Calculated elastic constant C44 and maximum zone-centre phonon frequency without LO shift of crystals of three elements

Here we compare 8 crystals of three elements in terms of their elastic constant C44 and maximum zone-centre phonon frequency without LO shift. The values were computed with PET-MAD-S 1.6, using UPET.

<table>
<tr><th>crystal</th><th>structure</th><th>C44 (GPa)</th><th>max. phonon at Γ, no LO shift (cm⁻¹)</th></tr>
<tr><td>LiIn2Ag</td><td>F-43m</td><td>15.52</td><td>234.5</td></tr>
<tr><td>InCuSe2</td><td>R3m</td><td>13.22</td><td>238.3</td></tr>
<tr><td>Ca3PbF8</td><td>P4/mmm</td><td>30.93</td><td>424.2</td></tr>
<tr><td>CuBiN2</td><td>I-42d</td><td>45.34</td><td>493.5</td></tr>
<tr><td>Hf3CN2</td><td>P-3m1</td><td>177.81</td><td>584.9</td></tr>
<tr><td>Hf2TaC3</td><td>I4/mmm</td><td>129.17</td><td>619.7</td></tr>
<tr><td>ScBS3</td><td>R-3c</td><td>35.79</td><td>816.0</td></tr>
<tr><td>W2MoO9</td><td>P-3m1</td><td>191.94</td><td>970.3</td></tr>
</table>

The maximum zone-centre phonon frequency without LO shift and the elastic constant C44 broadly go together: where the maximum zone-centre phonon frequency without LO shift is higher, the elastic constant C44 is usually higher as well. One exception is ScBS3: its maximum zone-centre phonon frequency without LO shift of 816.0 cm⁻¹ is higher than that of Hf3CN2 (584.9 cm⁻¹), but its elastic constant C44, 35.79 GPa, is lower than the 177.81 GPa of Hf3CN2.